### Crystals that contain tungsten compared by densities of states near the Fermi level

Below are 20 crystals that contain tungsten. The densities of states near the Fermi level shown for them are WC results from FLEUR MaX-R8.1. The structures were relaxed beforehand. That was done with PBEsol. The mean atomic mass is not a calculated result. It follows directly from the formula.

```
crystal             DOS within 0.2 eV of the Fermi level (states/eV per atom)  mean atomic mass (u)
Ti3Al2W3 (R32)                                                          1.115                  93.6
TaNbW2 (P2/m)                                                           0.672                 160.4
CuW (R-3m)                                                              0.620                 123.7
NbW (Cmmm)                                                              0.603                 138.4
Ta2V2WC5 (R-3m)                                                         0.502                  70.8
W2Mo (CdI2 type)                                                        0.501                 154.5
WMo (Ama2)                                                              0.501                 139.9
Ta2WMo2 (I4mm)                                                          0.498                 147.5
NbWO4 (Cmmm)                                                            0.473                  56.8
TaWMo2 (Heusler)                                                        0.458                 139.2
TaW6Mo (P2/m)                                                           0.430                 172.5
NbW4 (Fmmm)                                                             0.416                 165.7
TaAl6W (C2/m)                                                           0.408                  65.8
NbAlWC (P6_3mc)                                                         0.398                  78.9
PtWO4 (Cmmm)                                                            0.381                  73.8
NbW3 (P4/mmm)                                                           0.379                 161.1
Ta3WC4 (R-3m)                                                           0.339                  96.8
Hf2NbW2N5 (Cm)                                                          0.300                  88.8
WMoSi2Ge2 (P4/mmm)                                                      0.147                  80.2
WC (WC type)                                                            0.146                  97.9
```

Ti3Al2W3 has the highest density of states near the Fermi level here, 1.115 states/eV per atom. WC has the lowest, 0.146 states/eV per atom. For these crystals, the mean atomic mass and the density of states near the Fermi level show no clear link. 3 of the crystals contain aluminium. Their average density of states near the Fermi level comes to 0.640 states/eV per atom. The other crystals average 0.433 states/eV per atom.